The table lists the maximum atomic spin moment, defect formation energy, maximum shift of a host atom and density of states near the Fermi level of 11 point defects in crystals that contain iron, all calculated with PBE in the unnamed plane-wave code.

```
crystal      crystal structure                                       defect  max. spin moment of an atom (μB)  defect formation energy (eV)  max. shift of a host atom (Å)  DOS within 0.4 eV of the Fermi level (states/eV per atom)
Fe2TeO6               P4_2/mnm             F interstitial, cell of 37 atoms                               3.8                          0.88                          0.696                                                        0.3
Ga4FeAgSe8                  C2            Fe interstitial, cell of 29 atoms                               3.1                          0.07                          0.203                                                        0.3
FePt                      R-3m                 Fe vacancy, cell of 31 atoms                               3.0                          1.35                          0.032                                                        1.0
FeNi6Os                   C2/m          Fe-on-Os antisite, cell of 32 atoms                               3.0                         -0.69                          0.018                                                        1.2
Fe5CoNi2Pd2               P2/m          Ni-on-Pd antisite, cell of 30 atoms                               2.9                         -0.01                          0.060                                                        0.9
FeCo                      C2/m  Co vacancy (14-fold site), cell of 23 atoms                               2.8                          1.67                          0.070                                                        0.8
Al3FeCo4                 Im-3m                 Co vacancy, cell of 31 atoms                               2.6                          1.37                          0.073                                                        0.5
AlFe3                    Fm-3m                 Al vacancy, cell of 31 atoms                               2.4                          2.49                          0.208                                                        0.9
Fe                      I4/mmm                 Fe vacancy, cell of 31 atoms                               2.0                          2.09                          0.039                                                        1.3
FeSb3                     Im-3                 Fe vacancy, cell of 31 atoms                               1.0                          1.14                          0.131                                                        0.7
FeTe2                     Pnnm            Te interstitial, cell of 25 atoms                               0.4                          6.31                          2.449                                                        0.7
```

The defect formation energy ranges from -0.69 eV for the Fe-on-Os antisite in FeNi6Os to 6.31 eV for the Te interstitial in FeTe2. On the whole, the defect formation energy is lower where the maximum atomic spin moment is larger. The tendency fails for the Co vacancy in FeCo relative to the Fe vacancy in FeSb3: the maximum atomic spin moment is larger for the Co vacancy in FeCo (2.8 μB, as against 1.0 μB), whereas the defect formation energy is higher (1.67 eV, as against 1.14 eV). Each defect is neutral, and its energy is referred to the pure elements as the source or sink of atoms.